For 9 crystals of space group P4mm we calculated the elastic constant C13, Poisson's ratio and elastic constant C33 with PET-OMat-S in UPET, and the table collects the results.

| crystal | C13 (GPa) | Poisson's ratio | C33 (GPa) |
|---|---|---|---|
| FeCoSiGe | 142 | 0.40 | 224.12 |
| NiPdSiGe | 115 | 0.36 | 240.97 |
| TaNbW2CN3 | 182 | 0.36 | 494.89 |
| Al3GaFeNi3 | 141 | 0.31 | 193.50 |
| TaWMo2N2 | 189 | 0.30 | 497.57 |
| MnFe4Co2Ni3 | 122 | 0.28 | 227.65 |
| CsY2AsC | 5 | 0.27 | 32.20 |
| MnFe3Ni2Pd2 | 86 | 0.23 | 182.72 |
| WMoSi2Ge2 | 85 | 0.19 | 391.11 |

In general, a higher Poisson's ratio comes with a higher elastic constant C13 in this table, with some exceptions. Not every pair fits. For NiPdSiGe the Poisson's ratio is 0.36 and for TaWMo2N2 it is 0.30, so NiPdSiGe is ahead there. Its elastic constant C13, however, is lower: 115 GPa for NiPdSiGe, 189 GPa for TaWMo2N2.